# Crystals that contain antimony: Poisson's ratio, transverse speed of sound and elastic constant C12

For 7 crystals that contain antimony, Poisson's ratio, transverse speed of sound and elastic constant C12 were calculated with PET-OMAD-S using UPET. The results are tabulated below. Unlike the other columns, the mean atomic mass comes from the formula alone.

| crystal | Poisson's ratio | mean atomic mass (u) | transverse speed of sound (km/s) | C12 (GPa) |
|---|---|---|---|---|
| Na3SbS3 (R3c) | 0.25 | 41 | 2.300 | 20.64 |
| Li2NbSbO6 (R-3) | 0.25 | 32 | 4.091 | 50.50 |
| In3SbP2 (P3m1) | 0.30 | 88 | 2.164 | 37.50 |
| GaInSb2 (I-42d) | 0.29 | 107 | 1.966 | 35.56 |
| B5SbAs2P2 (R3m) | 0.20 | 39 | 4.627 | 67.51 |
| Li3Sb (Fm-3m) | 0.22 | 36 | 2.554 | 27.42 |
| K3Cu3Sb2 (R-3m) | 0.29 | 69 | 1.555 | 13.98 |

The elastic constant C12 is highest for B5SbAs2P2, at 67.51 GPa, and lowest for K3Cu3Sb2, at 13.98 GPa. In most cases, the elastic constant C12 increases as the transverse speed of sound does. One exception is Na3SbS3 compared with GaInSb2: its transverse speed of sound is higher (2.300 km/s against 1.966 km/s), but its elastic constant C12 is lower (20.64 GPa against 35.56 GPa).